**A comparison of band gap, electron affinity and ionisation energy in films that contain phosphorus**

Using GPAW 26.7.0 with r2SCAN+D3(BJ), the band gap, electron affinity and ionisation energy were calculated for 6 films that contain phosphorus, and the results are collected in the table below. Before these calculations, the crystal structures were relaxed with r2SCAN, which is another method.

```
crystal,crystal structure,film,band gap (eV),electron affinity (eV),ionisation energy (eV)
BP(110),zinc blende,16.0 Å,0.611,5.063,5.67
Al3As2P(11-20),P3m1,6.0 Å,0.640,4.995,5.64
AlGaInP3(010),Cm,5.9 Å,0.911,4.797,5.71
AlGaPN(11-20),P3m1,8.7 Å,1.099,4.093,5.19
AlGa2As2P(010),Imm2,7.9 Å,1.414,4.061,5.48
AlP(10-10),wurtzite,10.0 Å,2.190,3.736,5.93
```

The crystal that comes first when sorted by electron affinity comes last when sorted by band gap, and this reversal holds for the whole table without exception. Looking at the electron affinity, the two ends of the range are BP(110) with 5.063 eV and AlP(10-10) with 3.736 eV.